**Indium vacancies in crystals that contain phosphorus: outward shift of the neighbours, maximum shift of a host atom and defect formation energy**

We calculated the outward shift of the neighbours, maximum shift of a host atom and defect formation energy for 12 indium vacancies in crystals that contain phosphorus, using PET-OMat-S in UPET, and collected the results in the table that follows.

| crystal | crystal structure | defect | mean outward shift of neighbours (Å) | max. shift of a host atom (Å) | defect formation energy (eV) |
|---|---|---|---|---|---|
| Al2In2P3N | P3m1 | In vacancy (next to 3 N and 1 P), cell of 31 atoms | 0.26 | 0.428 | 4.4 |
| In6As5P | Cm | In vacancy (site 6 of 6), cell of 23 atoms | -0.15 | 0.196 | 3.3 |
| Al2In2As3P | R3m | In vacancy (next to 1 As and 3 P), cell of 31 atoms | -0.15 | 0.163 | 3.7 |
| In5Sb2AsP2 | R3m | In vacancy (next to 1 P and 3 Sb), cell of 29 atoms | -0.54 | 0.646 | 1.9 |
| In2SbP | P3m1 | In vacancy (next to 1 P and 3 Sb), cell of 35 atoms | -0.49 | 0.589 | 1.8 |
| In2PN | P-4m2 | In vacancy, cell of 31 atoms | -0.17 | 0.801 | 3.4 |
| AlIn2Sb2P | P3m1 | In vacancy (next to 1 P and 3 Sb), cell of 23 atoms | -0.42 | 0.520 | 1.7 |
| AlIn3As3P | P3m1 | In vacancy (site 1 of 3), cell of 31 atoms | -0.23 | 0.251 | 3.0 |
| AlInP2 | P-4m2 | In vacancy, cell of 31 atoms | -0.21 | 0.271 | 4.2 |
| AlIn2SbP2 | Imm2 | In vacancy (next to 4 P), cell of 29 atoms | -0.20 | 0.286 | 3.3 |
| In6AsP5 | C222 | In vacancy (next to 4 P), cell of 23 atoms | -0.06 | 0.074 | 4.0 |
| InP3 | R-3m | In vacancy, cell of 31 atoms | 0.05 | 0.101 | 2.2 |

There is a tendency here: where the defect formation energy is higher, the outward shift of the neighbours is usually larger too. An exception is the In vacancy in AlInP2: its defect formation energy is higher than that of the In vacancy in InP3 (4.2 eV against 2.2 eV), yet its outward shift of the neighbours is smaller (-0.21 Å against 0.05 Å). If you run down the column, the In vacancy in Al2In2P3N has the highest defect formation energy at 4.4 eV, and the In vacancy in AlIn2Sb2P has the lowest at 1.7 eV. If you split the table, the 4 crystals that contain antimony come to a mean defect formation energy of 2.2 eV, and the rest to 3.5 eV. All the defects are neutral, with energies taken for atoms exchanged with the pure elements.